Crystals of four elements: transverse speed of sound, Young's modulus and formation energy

The values in this table are calculated transverse speed of sound, Young's modulus and formation energy for 9 crystals of four elements, obtained with MACE-MPA-0 as implemented in MACE 0.3.16.

| crystal | structure | transverse speed of sound (km/s) | Young's modulus (GPa) | formation energy (eV/atom) |
|---|---|---|---|---|
| LaYAl2O6 | Imm2 | 4.32 | 272 | -3.4445 |
| Sr3Ti2NbO9 | P4/mmm | 4.32 | 243 | -3.1850 |
| CrFeNi3Pt3 | P-4m2 | 2.60 | 242 | -0.1788 |
| ThHfSi2O8 | I-4m2 | 3.19 | 180 | -3.3954 |
| Li2MnCoP2 | P-4m2 | 3.35 | 109 | -0.6925 |
| ZnAlAsSe | R3m | 2.72 | 84 | -0.5977 |
| In3SbAsP | Cm | 1.96 | 53 | -0.1851 |
| InCu2Au2Bi | I4mm | 1.26 | 52 | -0.0491 |
| Al2Cd3HgPd2 | Pm | 1.48 | 50 | -0.2356 |

Across the table, the formation energy tends to be lower in crystals whose transverse speed of sound is higher. The tendency does not hold for CrFeNi3Pt3 and Al2Cd3HgPd2. Although the transverse speed of sound of CrFeNi3Pt3, 2.60 km/s, is higher than that of Al2Cd3HgPd2, 1.48 km/s, its formation energy of -0.1788 eV/atom is higher than the -0.2356 eV/atom of Al2Cd3HgPd2. The mean transverse speed of sound is 3.94 km/s for the 3 crystals that contain oxygen and 2.23 km/s for the others.